Listed here are 8 crystals that contain lutetium together with their birefringence and longitudinal speed of sound. The values come from PBEsol calculations run in VASP.

| crystal | structure | birefringence, extraordinary less ordinary index | longitudinal speed of sound (km/s) |
|---|---|---|---|
| LuNbSi2O8 | I-4m2 | 0.087 | 7.82 |
| KLuTe2 | R-3m | −0.502 | 3.12 |
| LuOF | R-3m | −0.059 | 5.13 |
| LaLuO3 | P6_3/mmc | −0.036 | 5.39 |
| LuSc3N4 | P-43m | 0.000 | 6.25 |
| Lu2AlGaO6 | R3 | −0.065 | 6.14 |
| CsLuS2 | R-3m | −0.152 | 3.90 |
| LuAl3O6 | R3 | −0.034 | 7.51 |

The highest birefringence in the table belongs to LuNbSi2O8, at 0.087, and the lowest to KLuTe2, at -0.502. On the whole, the birefringence and the longitudinal speed of sound rise together: a higher birefringence mostly goes with a higher longitudinal speed of sound. The trend does not hold for LuOF and Lu2AlGaO6. Although LuOF has a higher birefringence (-0.059 versus -0.065), its longitudinal speed of sound is lower, at 5.13 km/s compared with 6.14 km/s.